## Band gap and formation energy for crystals that contain oxygen

Calculations with r2SCAN in VASP supplied the band gap and formation energy shown here for 13 crystals that contain oxygen.

\begin{tabular}{lrr}
\hline
crystal & band gap (eV) & formation energy (eV/atom) \\
\hline
SiGePb2O8 (I-4) & 0.2 & -1.62 \\
Ca2TiVO6 (P4/mmm) & 0.0 & -3.22 \\
VFeO3 (R3c) & 0.0 & -2.12 \\
Ba4Zr2HfTiO12 (I4/mmm) & 2.9 & -3.62 \\
NaLaZr2O6 (Amm2) & 3.9 & -3.49 \\
Sc4TeSeO4 (Cmmm) & 1.0 & -3.10 \\
KLiNb2O6 (R3) & 3.3 & -2.79 \\
ZrHf2TiO8 (I-42m) & 3.8 & -3.72 \\
Sr3Cu2O5 (Immm) & 0.0 & -2.18 \\
Sc2O3 (R-3c) & 4.8 & -3.86 \\
Na2TaO3 (C2/m) & 1.0 & -2.42 \\
Lu2ScNbO7 (Cm) & 4.5 & -3.57 \\
KScPb2O6 (Amm2) & 0.0 & -1.63 \\
\hline
\end{tabular}

Averaged over the 3 crystals that contain zirconium, the band gap is 3.5 eV. For the rest, it is 1.5 eV. Formation energy and band gap tend to move in opposite directions here: where the formation energy is higher, the band gap is usually smaller. Consider Na2TaO3 and Ca2TiVO6. Although the formation energy of Na2TaO3 is higher (-2.42 eV/atom against -3.22 eV/atom), its band gap is larger: 1.0 eV against 0.0 eV.